Here we collect calculated values of the elastic constant C44 and maximum zone-centre phonon frequency without LO shift for 13 crystals that contain indium. Every value comes from PET-OMat-S+D3(BJ) calculations run in UPET 0.3.1.

| crystal | C44 (GPa) | max. phonon at Γ, no LO shift (cm⁻¹) |
|---|---|---|
| Ga5InBi3As3 (P3m1) | 19.79 | 241 |
| InBSbP (P3m1) | 30.79 | 655 |
| InBi3Te3Se3 (R3m) | 9.53 | 163 |
| GaInN2 (P3m1) | 65.06 | 641 |
| Sc3In2N5 (R-3m) | 96.45 | 641 |
| Mg2In2Te2Se3 (P-3m1) | 18.54 | 297 |
| GaInBiAs (R3m) | 18.94 | 235 |
| InSe (P6_3/mmc) | 9.28 | 221 |
| ScInN2 (P-4m2) | 56.22 | 583 |
| ScIn5N6 (P31m) | 51.81 | 583 |
| InTe (P6_3/mmc) | 9.38 | 202 |
| In2SbI (P6_3mc) | 3.95 | 176 |
| K2InAgF6 (Fm-3m) | 3.77 | 495 |

For the maximum zone-centre phonon frequency without LO shift, the extremes are InBSbP (655 cm⁻¹) and InBi3Te3Se3 (163 cm⁻¹), the former being the highest and the latter the lowest. As a general trend, a crystal with a higher maximum zone-centre phonon frequency without LO shift tends to have a higher elastic constant C44 too. The trend does not hold for K2InAgF6 and InBi3Te3Se3. Although the maximum zone-centre phonon frequency without LO shift of K2InAgF6 is higher (495 cm⁻¹ against 163 cm⁻¹), its elastic constant C44 of 3.77 GPa is lower than the 9.53 GPa of InBi3Te3Se3. The tendency fails too for InBSbP relative to ScInN2. The maximum zone-centre phonon frequency without LO shift of InBSbP is higher (655 cm⁻¹ and 583 cm⁻¹ respectively), but its elastic constant C44 is lower (30.79 GPa and 56.22 GPa respectively). Of the crystals in the table, 4 contain nitrogen. Their maximum zone-centre phonon frequency without LO shift averages 612 cm⁻¹, against 298 cm⁻¹ for the others. Bear in mind that such calculations say nothing about whether each of these crystals can be made. Some are known only on paper.